### Results for crystals that contain tungsten: effective hole mass and band gap

For 18 crystals that contain tungsten, the effective hole mass and band gap were calculated with LDA, using SIESTA. The results are given in the table below. All calculations used structures that had been relaxed beforehand with PBE+D3(BJ). No calculation was needed for the mean atomic mass, since it follows from the formula. As a rule, the band gaps obtained with LDA are somewhat smaller than those found by measurement.

| crystal | hole mass (mₑ) | mean atomic mass (u) | band gap (eV) |
|---|---|---|---|
| W3MoTe3Se4S (Pm) | 1.060 | 114.9 | 0.61 |
| WTeS (Cm) | 1.018 | 114.5 | 0.86 |
| W4Se7S (P3m1) | 0.908 | 110.0 | 0.71 |
| W4Se5S3 (P3m1) | 0.884 | 102.2 | 0.68 |
| W3MoSe8 (Imm2) | 0.837 | 106.6 | 0.82 |
| WMoSe3S (Pmn2_1) | 0.825 | 91.5 | 0.75 |
| WMoTe2S2 (P3m1) | 0.823 | 99.9 | 0.35 |
| WMoSe2S2 (P-6m2) | 0.757 | 83.6 | 0.77 |
| W2MoSe3S3 (Cm) | 0.750 | 88.5 | 0.81 |
| WMoSe2S2 (P3m1) | 0.748 | 83.6 | 0.68 |
| WMoSe2S2 (Pm) | 0.743 | 83.6 | 0.74 |
| WMo3Se2S6 (Pm) | 0.738 | 68.5 | 0.70 |
| WMoSeS3 (Pm) | 0.702 | 75.8 | 0.74 |
| W3MoS6O2 (Cm) | 0.679 | 72.7 | 0.76 |
| WMo3S8 (Pmm2) | 0.676 | 60.7 | 0.72 |
| WMo3S8 (Imm2) | 0.665 | 60.7 | 0.73 |
| WMoS4 (Cm) | 0.648 | 68.0 | 0.76 |
| W3MoS8 (Cm) | 0.641 | 75.3 | 0.81 |

The mean atomic mass and the effective hole mass mostly move in the same direction. A crystal with a higher mean atomic mass usually also has a larger effective hole mass. Comparing W3MoS8 with WMo3S8 (Pmm2) shows an exception. The mean atomic mass of W3MoS8 is higher (75.3 u against 60.7 u), while its effective hole mass is smaller (0.641 mₑ against 0.676 mₑ). Splitting the table by whether the crystals contain tellurium gives 3 crystals with a mean effective hole mass of 0.967 mₑ, and a mean of 0.747 mₑ for the rest. Of the crystals in the table, W3MoTe3Se4S has the largest effective hole mass, at 1.060 mₑ, and W3MoS8 has the smallest, at 0.641 mₑ.